# Calculated density of states near the Fermi level and maximum atomic spin moment for point defects in crystals that contain cobalt

The table lists density of states near the Fermi level and maximum atomic spin moment for 6 point defects in crystals that contain cobalt. I calculated every value with PBE, running GPAW with local orbitals.

| crystal | crystal structure | defect | DOS within 0.4 eV of the Fermi level (states/eV per atom) | max. spin moment of an atom (μB) |
|---|---|---|---|---|
| CoSe2 | Pa-3 | 12.5% Cl | 0.64 | 0.70 |
| Co2B | I4/mcm | 25% C | 1.03 | 1.00 |
| AlFeCo2 | Heusler | Ga-doped, cell of 32 atoms | 0.43 | 2.68 |
| Co | fcc | Nb-doped, cell of 27 atoms | 1.21 | 1.67 |
| VCo2Sn | Heusler | 25% Al | 0.80 | 1.43 |
| Fe9Co7 | Pm-3m | Al-doped, cell of 32 atoms | 0.73 | 2.68 |

Looking at density of states near the Fermi level, Nb-doped Co comes out highest at 1.21 states/eV per atom and Ga-doped AlFeCo2 lowest at 0.43 states/eV per atom. For these crystals, the density of states near the Fermi level does not follow the maximum atomic spin moment in any obvious way.